For 13 crystals of space group Pm, the table gives the formation energy, static permittivity and density as calculated with PBEsol in VASP 6.6.1.

\begin{tabular}{lrrr}
\hline
crystal & formation energy (eV/atom) & static relative permittivity & density (g/cm³) \\
\hline
CaHfTiPbO6 & -2.92 & 64 & 7.27 \\
CaZrTiPbO6 & -2.87 & 41 & 6.01 \\
AlGaO3 & -2.46 & 16 & 4.96 \\
LaBr2Cl & -2.30 & 10 & 4.85 \\
Be3CdO4 & -2.18 & 9 & 4.46 \\
AlGa3O6 & -2.15 & 24 & 5.49 \\
Li4H8BrCl3O4 & -1.42 & 10 & 2.14 \\
BaSr3Br2N2 & -1.41 & 18 & 4.89 \\
LiCuBrCl & -1.06 & 6 & 3.67 \\
Mg4Te2SeS & -1.03 & 8 & 3.39 \\
Al3Ga2B3N8 & -1.00 & 12 & 4.28 \\
GaIn3S4 & -0.54 & 18 & 5.06 \\
AlGaAsP & -0.42 & 12 & 3.91 \\
\hline
\end{tabular}

At 64, the static permittivity of CaHfTiPbO6 is the highest in the table. At 6, that of LiCuBrCl is the lowest. Crystals with a higher density mostly have a higher static permittivity as well. LaBr2Cl goes against this: its density is higher than that of Al3Ga2B3N8 (4.85 g/cm³ against 4.28 g/cm³), yet its static permittivity is lower (10 against 12). Mean static permittivity: 27 for the 6 crystals that contain oxygen, 12 for the others.